Calculations with LDA in GPAW 26.7.0 gave the lattice parameters a shown here. The set covers 8 crystals of space group R-3m that contain scandium. Mean atomic mass comes from the formula, not from the calculations.

```
crystal   a (Å)  mean atomic mass (u)
NaScO2   3.1090                  25.0
KScO2    3.1580                  29.0
CuScO2   3.1613                  35.1
ScGaN2   3.0844                  35.7
Sc       3.2026                  45.0
ScInN2   3.2181                  46.9
ScTlO2   3.1740                  70.3
KScTe2   4.1739                  84.8
```

The lattice parameter a is largest for KScTe2 and smallest for ScGaN2. The two values are 4.1739 Å and 3.0844 Å. In most cases, where the lattice parameter a is larger, the mean atomic mass is higher.

The trend fails for KScO2 against ScGaN2. Lattice parameter a: 3.1580 Å and 3.0844 Å. Mean atomic mass: 29.0 u and 35.7 u. The mean atomic mass of KScO2 is lower despite the larger lattice parameter a. CuScO2 and ScTlO2 nearly match in lattice parameter a (3.1613 Å, 3.1740 Å). In mean atomic mass they are well apart (35.1 u, 70.3 u).